I run r2SCAN+D4 calculations in VASP 6.6.1 for 7 crystals of three elements, and the table shows the resulting band gaps. Before these calculations, r2SCAN serves to relax the crystal structures. No calculation goes into the mean atomic mass. The formula fixes it.

| crystal | structure | band gap (eV) | mean atomic mass (u) |
|---|---|---|---|
| Hg3Te2Se | C222_1 | 0.000 | 155.99 |
| Cd2TeS | P4/mmm | 0.000 | 96.12 |
| GaInP2 | P3m1 | 1.027 | 61.62 |
| NaMgSb | P4/nmm | 1.490 | 56.35 |
| Al5As3P2 | I-4m2 | 1.762 | 42.16 |
| Al5GaN6 | P31m | 4.432 | 24.06 |
| Li2SiO3 | Cmc2_1 | 6.111 | 14.99 |

I see a tendency for the mean atomic mass to be lower in crystals whose band gap is larger.